Here are the calculated shear modulus and elastic constant C11 of 12 crystals that contain cobalt. Method: SevenNet-l3i5, run in SevenNet 0.13.0. Mean atomic masses come from the formulas, not from the calculations.

```
crystal	structure	mean atomic mass (u)	shear modulus (GPa)	C11 (GPa)
CoIrRu	P3m1	117	107	508.99
TaNb3Co8	R3m	78	72	335.01
Co2Ni2SiGe	P3m1	56	33	320.14
CoCu2Pt	R3m	95	64	309.53
AlCoO3	cubic perovskite	27	48	290.75
MnCoMo2Ge2	P3m1	75	36	246.20
AlCoRu	half-Heusler	62	24	210.00
HfCoSi	half-Heusler	89	53	208.70
Ti3Co5	Im-3m	55	39	190.47
CoIrSi2Ge2	R-3m	75	19	159.16
SrCoNiAs2	I-4m2	71	22	141.32
CoCu3Sn4	P-3m1	91	17	105.23
```

Where the shear modulus is higher, the elastic constant C11 is usually higher too. The trend fails for HfCoSi and Co2Ni2SiGe. HfCoSi has the higher shear modulus of the two, 53 GPa against 33 GPa. Still, its elastic constant C11 is lower, at 208.70 GPa against 320.14 GPa. The shear modulus is highest for CoIrRu, with 107 GPa, and lowest for CoCu3Sn4, with 17 GPa.